Table of crystals with the rock-salt structure that contain selenium with their Debye temperature, lattice parameter a and longitudinal speed of sound

For 12 crystals with the rock-salt structure that contain selenium, the table gives Debye temperature, lattice parameter a and longitudinal speed of sound. Everything in it was computed with PBEsol in VASP.

| crystal | elastic Debye temperature (K) | a (Å) | longitudinal speed of sound (km/s) |
|---|---|---|---|
| PbSe | 206.5 | 6.10 | 3.358 |
| LaSe | 252.8 | 6.02 | 4.330 |
| InSe | 175.7 | 5.81 | 3.486 |
| HgSe | 175.3 | 5.68 | 3.183 |
| CdSe | 244.5 | 5.64 | 3.972 |
| GeSe | 344.4 | 5.56 | 4.763 |
| MgSe | 392.0 | 5.45 | 5.426 |
| ZnSe | 306.0 | 5.28 | 4.535 |
| CuSe | 293.8 | 5.05 | 4.579 |
| NiSe | 305.4 | 4.90 | 4.872 |
| BeSe | 510.6 | 4.87 | 6.150 |
| CoSe | 291.9 | 4.84 | 4.916 |

The largest lattice parameter a here belongs to PbSe, at 6.10 Å. The smallest lattice parameter a belongs to CoSe, at 4.84 Å. Crystals with a higher longitudinal speed of sound mostly have a smaller lattice parameter a, though not in every case. LaSe and HgSe go against it. The longitudinal speed of sound of LaSe is higher than that of HgSe (4.330 km/s and 3.183 km/s), but the lattice parameter a of LaSe is larger: 6.02 Å compared with 5.68 Å. Going down the group in ZnSe 5.28 Å, CdSe 5.64 Å, HgSe 5.68 Å, the lattice parameter a rises with each step.